The table below lists the gap between filled and empty levels and maximum shift of a host atom of 8 selenium interstitials, all calculated with GFN1-xTB in tblite.

```
crystal,crystal structure,defect,gap between filled and empty levels (eV),max. shift of a host atom (Å)
WSe2,P6_3/mmc,"Se interstitial, −1.2% biaxial strain in the (0001) plane, cell of 25 atoms",0.0,0.3
WMoSe2S2,P-6m2,"Se interstitial, cell of 25 atoms",0.2,0.9
WMoSe3S,Cm,"Se interstitial, cell of 25 atoms",0.6,1.0
MoSeS,P-6m2,"Se interstitial, cell of 37 atoms",0.5,1.3
Mo4TeSeS6,P3m1,"Se interstitial, cell of 37 atoms",0.3,1.4
WMo3Se6S2,P3m1,"Se interstitial, cell of 37 atoms",0.2,1.5
W3Se2S4,P3m1,"Se interstitial, cell of 37 atoms",1.0,1.6
W3MoSe4S4,Cm,"Se interstitial, cell of 25 atoms",0.8,1.6
```

- Looking down the gap between filled and empty levels column, the largest value belongs to the Se interstitial in W3Se2S4 (1.0 eV) and the smallest to the Se interstitial in WSe2 (0.0 eV).
- A larger maximum shift of a host atom mostly goes with a larger gap between filled and empty levels here, although the trend is not strict.
- Not every crystal fits, though. The Se interstitial in WMo3Se6S2 has a larger maximum shift of a host atom than the Se interstitial in WMoSe3S (1.5 Å against 1.0 Å), yet a smaller gap between filled and empty levels (0.2 eV against 0.6 eV).